The table lists maximum shift of a host atom and defect formation energy for 11 lithium interstitials. All values were calculated with PET-OMat-S in UPET.

| crystal | crystal structure | defect | max. shift of a host atom (Å) | defect formation energy (eV) |
|---|---|---|---|---|
| CsCaCl3 | Cmmm | Li interstitial, −1.5% biaxial strain in the (110) plane, cell of 31 atoms | 0.593 | 0.2 |
| RbBr | rock salt | Li interstitial, cell of 33 atoms | 0.473 | 0.3 |
| InCuO2 | P6_3/mmc | Li interstitial, cell of 33 atoms | 0.350 | -0.6 |
| ScGaO3 | R3c | Li interstitial, cell of 41 atoms | 0.310 | -0.5 |
| SrS | rock salt | Li interstitial, cell of 33 atoms | 0.251 | 0.7 |
| BaSrIn4As4 | P-3m1 | Li interstitial, cell of 31 atoms | 0.240 | -0.2 |
| ZnO | zinc blende | Li interstitial, cell of 33 atoms | 0.150 | -0.4 |
| ZrHfSi2O8 | I-4m2 | Li interstitial, cell of 37 atoms | 0.147 | -0.6 |
| Al2GaN3 | P3m1 | Li interstitial, cell of 25 atoms | 0.105 | 1.4 |
| Mg2Si | antifluorite | Li interstitial, cell of 25 atoms | 0.088 | 0.1 |
| Al2GaAs3 | Imm2 | Li interstitial, cell of 31 atoms | 0.064 | -0.3 |

We find no clear trend of the defect formation energy with the maximum shift of a host atom in this set. The 4 crystals that contain oxygen have a mean defect formation energy of -0.5 eV. The others have a mean of 0.3 eV.

Only neutral defects are considered. The reference for exchanged atoms is the pure elements.